### Calculated density, band gap and lattice parameter a of crystals of space group P6_3mc that contain selenium

Listed: density, band gap and lattice parameter a of 15 crystals of space group P6_3mc that contain selenium, computed with LDA in VASP.

```
crystal  density (g/cm³)  band gap (eV)  a (Å)
SnTeSe               6.8            0.0  3.953
SnSeS                5.7            0.0  3.692
TiSeS                4.6            0.0  3.342
ReSeS                9.3            0.0  3.097
Na2SeO               3.4            0.0  4.152
Li2SeO               3.6            0.0  3.612
NbSeO                6.4            0.0  3.169
MoTeSe               7.8            0.6  3.364
MoSeS                6.3            0.6  3.187
WTeSe                9.9            0.7  3.365
K2SeO                3.2            0.8  4.640
WSeS                 8.9            0.8  3.191
WSe2                 9.5            0.9  3.258
MgZnSe2              4.4            1.6  4.042
MgSe                 3.4            2.6  4.162
```

A larger lattice parameter a mostly goes with a lower density here. The trend is not followed by WTeSe and NbSeO. The lattice parameter a of WTeSe is larger (3.365 Å, against 3.169 Å for NbSeO), while the density of WTeSe, at 9.9 g/cm³, is higher than the 6.4 g/cm³ of NbSeO. Averaged over the 5 crystals that contain sulfur, the lattice parameter a is 3.302 Å. Over the remaining crystals it is 3.772 Å.

Calculated volumes at the LDA level usually fall slightly short of measured ones. The densities are therefore slightly overestimated.